Below you will find 10 films with (100) faces, together with their surface energy and mean nearest-neighbour distance. These numbers were calculated using UPET 0.3.1 and PET-OMAD-S.

```
crystal         crystal structure    film  surface energy (J/m²)  mean nearest-neighbour distance (Å)
HfO2(100)                P4_2/nmc  10.7 Å                  1.209                                 2.02
CsScF4(100)                 I-4m2  12.2 Å                 −0.112                                 2.09
CaNi2P2(100)               I4/mmm   3.9 Å                  1.230                                 2.28
AlCu(100)                    C2/m  18.7 Å                  1.437                                 2.45
Ti2SeS(100)                  Imm2   8.4 Å                  1.508                                 2.45
Ga(100)                      Cmce   9.1 Å                  0.585                                 2.52
VW(100)                      Cmmm  10.8 Å                  3.599                                 2.57
ZrSi(100)                    Pnma  10.4 Å                  2.372                                 2.57
Cd3Hg2Se5(100)              I-4m2   8.7 Å                  0.264                                 2.59
AlGa(100)                    C2/m   9.5 Å                  0.680                                 2.82
```

There is no clear link between the surface energy and the mean nearest-neighbour distance among these crystals. The largest mean nearest-neighbour distance in this table is that of AlGa(100), 2.82 Å, while the smallest is that of HfO2(100), 2.02 Å.